**Computed maximum atomic spin moment, density of states near the Fermi level and change in volume per atom for a set of manganese-doped crystals**

This step of the workflow collects the maximum atomic spin moment, density of states near the Fermi level and change in volume per atom of 12 manganese-doped crystals, each calculated with PBE using VASP 6.6.1.

| crystal | crystal structure | defect | max. spin moment of an atom (μB) | DOS within 0.4 eV of the Fermi level (states/eV per atom) | change in volume (%) |
|---|---|---|---|---|---|
| TiCrO4 | Cmmm | Mn-doped, cell of 24 atoms | 2.73 | 0.26 | −0.4 |
| TiSiN2 | R-3m | Mn-doped, cell of 28 atoms | 3.45 | 0.25 | 0.2 |
| ZrWC | P3m1 | Mn-doped, cell of 27 atoms | 2.63 | 0.51 | −2.2 |
| Si | I4_1/amd | Mn-doped, cell of 32 atoms | 2.67 | 0.38 | −0.4 |
| TiNb2CN2 | P-3m1 | Mn-doped, cell of 24 atoms | 3.82 | 0.42 | 0.4 |
| CoRu2Sn | Heusler | Mn-doped, cell of 32 atoms | 3.20 | 1.33 | 0.0 |
| ZrTaC2 | P4/mmm | Mn-doped, cell of 32 atoms | 3.02 | 0.30 | −0.4 |
| ZrTi2N3 | P-3m1 | Mn-doped, cell of 24 atoms | 3.78 | 0.44 | 0.5 |
| Mg3FeB8 | Cmmm | Mn-doped, cell of 24 atoms | 2.41 | 0.32 | −2.2 |
| AlMo3 | Pm-3n | Mn-doped, cell of 32 atoms | 2.80 | 0.53 | −0.1 |
| LuFe2 | cubic Laves | Mn-doped, cell of 24 atoms | 1.83 | 0.97 | −0.4 |
| LiCrRu2 | Heusler | Mn-doped, cell of 32 atoms | 2.99 | 0.78 | 0.0 |

At 3.82 μB, the maximum atomic spin moment of Mn-doped TiNb2CN2 is the largest in this set, while Mn-doped LuFe2 has the smallest maximum atomic spin moment, 1.83 μB. The change in volume per atom mostly follows the maximum atomic spin moment, so that a larger maximum atomic spin moment tends to come with a larger change in volume per atom.

Mn-doped LuFe2 and Mn-doped ZrWC are one counterexample. The maximum atomic spin moment of Mn-doped ZrWC (2.63 μB) is larger than that of Mn-doped LuFe2 (1.83 μB), but the change in volume per atom of Mn-doped ZrWC (−2.2 %) is smaller than that of Mn-doped LuFe2 (−0.4 %). Compare Mn-doped ZrWC and Mn-doped Si: the maximum atomic spin moment is nearly equal (2.63 μB and 2.67 μB), yet the change in volume per atom differs clearly (−2.2 % and −0.4 %). The 3 crystals that contain nitrogen have a mean maximum atomic spin moment of 3.68 μB, against 2.70 μB for the rest.